**Computed band gaps for crystals of three elements**

We calculated the band gaps of 12 crystals of three elements with PBEsol+D3(BJ) in SIESTA and list the results below. The calculations rest on structures relaxed earlier with LDA. The mean atomic mass is not a calculated result but follows directly from the chemical formula.

| crystal | band gap (eV) | mean atomic mass (u) |
|---|---|---|
| AlGa4Sb5 (R3m) | 0.4 | 91 |
| AlGa4As5 (R3m) | 0.9 | 68 |
| AlAgTe2 (I-42d) | 1.4 | 98 |
| Si2SnO6 (C2) | 3.4 | 30 |
| MgZn4S5 (R3m) | 2.6 | 45 |
| MgSn2I6 (P-31m) | 1.1 | 114 |
| AlGa4P5 (R3m) | 1.4 | 46 |
| Si2GeO6 (C2) | 4.8 | 25 |
| Si2CO6 (C2) | 6.4 | 18 |
| K2SeBr6 (Fm-3m) | 1.2 | 71 |
| AlGa4N5 (R3m) | 2.3 | 38 |
| MgSn2Br6 (P-31m) | 1.5 | 82 |

Si2CO6 has the largest band gap in the table, at 6.4 eV, and AlGa4Sb5 the smallest, at 0.4 eV. The band gap broadly decreases as the mean atomic mass increases across the table. One departure from this trend concerns AlAgTe2 and AlGa4As5. Although the mean atomic mass of AlAgTe2 is higher (98 u versus 68 u), its band gap is larger (1.4 eV versus 0.9 eV). Splitting the table into the 3 crystals that contain silicon and the rest gives a mean band gap of 4.9 eV for the first group and 1.4 eV for the second.